The table gives minimum direct gaps for 8 crystals of space group Pmn2_1 that contain sulfur, calculated with HSE06@PBE in GPAW. Geometries come from an earlier relaxation with rev-vdW-DF2. Mean atomic mass is taken from the formula rather than calculated.

```
crystal   minimum direct gap (eV)  mean atomic mass (u)
Sn2SeS                      1.187                  87.1
GePbSeS                     0.852                  97.7
SnPbTeS                     1.014                 121.4
SrSiS2F2                    3.869                  36.3
SiSnS2F2                    2.552                  41.5
W2TeS3                      1.199                  98.6
GeSnSeS                     1.594                  75.6
Mo2TeS3                     1.076                  69.3
```

Crystals with a larger minimum direct gap mostly have a lower mean atomic mass. One exception: W2TeS3 has a larger minimum direct gap than Mo2TeS3, 1.199 eV against 1.076 eV, but a higher mean atomic mass, 98.6 u against 69.3 u.

Taking the 3 crystals that contain tellurium, the minimum direct gap averages 1.096 eV, against 2.011 eV for the remainder. At the top of the range in minimum direct gap stands SrSiS2F2, with 3.869 eV. At the bottom stands GePbSeS, with 0.852 eV.